## Crystals that contain nitrogen: calculated mean nearest-neighbour distance, Poisson's ratio and bulk modulus

Each row of the table below is one of 10 crystals that contain nitrogen. The columns give the mean nearest-neighbour distance, Poisson's ratio and bulk modulus, which we calculated with PBEsol in VASP.

| crystal | structure | mean nearest-neighbour distance (Å) | Poisson's ratio | bulk modulus (GPa) |
|---|---|---|---|---|
| BaSrBrN | P2/m | 2.84 | 0.2834 | 45.94 |
| LuMgNO | P4/mmm | 2.23 | 0.1904 | 167.03 |
| Sc3AlN4 | Imm2 | 2.05 | 0.3144 | 174.60 |
| Al4P3N | Amm2 | 2.14 | 0.2827 | 97.60 |
| NbVCN | P-6m2 | 2.04 | 0.3286 | 264.35 |
| Zr3Si3N8 | R3 | 1.81 | 0.3023 | 159.07 |
| PbCN2 | R-3m | 1.58 | 0.3675 | 64.21 |
| Sc2SN | P4/mmm | 2.42 | 0.2120 | 146.01 |
| InNO3 | R3m | 1.58 | 0.3695 | 16.55 |
| SrCuN | P6_3/mmc | 2.35 | 0.2788 | 96.22 |

A close look at BaSrBrN and Al4P3N was useful. Their Poisson's ratio was almost equal, 0.2834 and 0.2827, yet the mean nearest-neighbour distance was 2.84 Å for BaSrBrN and 2.14 Å for Al4P3N. When we sorted the crystals by Poisson's ratio, the mean nearest-neighbour distance mostly went the other way: where the Poisson's ratio was higher, the mean nearest-neighbour distance was usually smaller. The trend breaks for BaSrBrN and LuMgNO. Although the Poisson's ratio of BaSrBrN is higher (0.2834, compared with 0.1904 for LuMgNO), the mean nearest-neighbour distance of BaSrBrN is larger (2.84 Å, compared with 2.23 Å).